Computed density of states near the Fermi level and mean nearest-neighbour distance for crystals that contain selenium

Using LDA in SIESTA 5.4.2, we calculated the density of states near the Fermi level and mean nearest-neighbour distance of 10 crystals that contain selenium, and the results are listed below. Mean atomic mass needs no calculation of the crystal. It is fixed by the formula.

```
crystal	mean atomic mass (u)	DOS within 0.2 eV of the Fermi level (states/eV per atom)	mean nearest-neighbour distance (Å)
Bi3Se4 (R-3m)	135	0.39	2.914
CdSnTeSe (R3m)	109	0.19	2.907
PdPtTe2Se2 (P2/m)	119	0.42	2.594
TaSe2 (CdI2 type)	113	0.47	2.577
TiSe2 (CdI2 type)	69	0.30	2.533
RuSe2 (P6_3/mmc)	86	1.00	2.490
TaMoSe2S2 (P3m1)	83	0.44	2.464
ReWSe2S2 (P3m1)	99	0.47	2.433
Zr2SeN (R-3m)	69	0.39	2.395
Fe2SeS (P-6m2)	56	1.10	2.296
```

The largest mean nearest-neighbour distance in the table belongs to Bi3Se4 (2.914 Å). The smallest mean nearest-neighbour distance belongs to Fe2SeS (2.296 Å). On the whole, mean atomic mass and mean nearest-neighbour distance go together here: where the mean atomic mass is higher, the mean nearest-neighbour distance is usually larger too. Exceptions exist. For ReWSe2S2, the mean atomic mass is 99 u and the mean nearest-neighbour distance 2.433 Å, for TiSe2 they are 69 u and 2.533 Å, so the mean atomic mass of ReWSe2S2 is higher while its mean nearest-neighbour distance is smaller.